For 9 crystals that contain sulfur we list here the density, Young's modulus and mean nearest-neighbour distance, which were obtained from calculations with SevenNet-0+D3(BJ), carried out in SevenNet. The mean atomic mass in the table is not a result of the calculations but follows directly from the chemical formula.

| crystal | density (g/cm³) | Young's modulus (GPa) | mean nearest-neighbour distance (Å) | mean atomic mass (u) |
|---|---|---|---|---|
| In4Se3S (P3m1) | 5.2 | 33.0 | 2.63 | 91.0 |
| HfSeS (P3m1) | 7.1 | 64.3 | 2.58 | 96.5 |
| HfPtS4 (P2/m) | 7.4 | 43.6 | 2.43 | 83.6 |
| Al4TeSeS2 (R3m) | 3.3 | 31.1 | 2.43 | 47.3 |
| Ga3InSe2S2 (Pm) | 4.6 | 34.9 | 2.40 | 68.3 |
| WMo3S8 (Pmm2) | 5.9 | 85.8 | 2.40 | 60.7 |
| GaInSeS2 (Cmc2_1) | 4.7 | 40.4 | 2.37 | 65.5 |
| Li3PSe3S (Cm) | 3.2 | 14.2 | 2.25 | 40.1 |
| PH2C8SF3 (P-1) | 2.0 | 18.3 | 1.35 | 14.5 |

Among these crystals the Young's modulus is highest for WMo3S8, at 85.8 GPa, and lowest for Li3PSe3S, at 14.2 GPa. A tendency can be seen between the two properties, in that a higher density usually comes with a higher Young's modulus. The tendency does not hold everywhere. Compared with WMo3S8, HfPtS4 has the higher density (7.4 g/cm³ against 5.9 g/cm³) but a Young's modulus that is lower, 43.6 GPa against 85.8 GPa.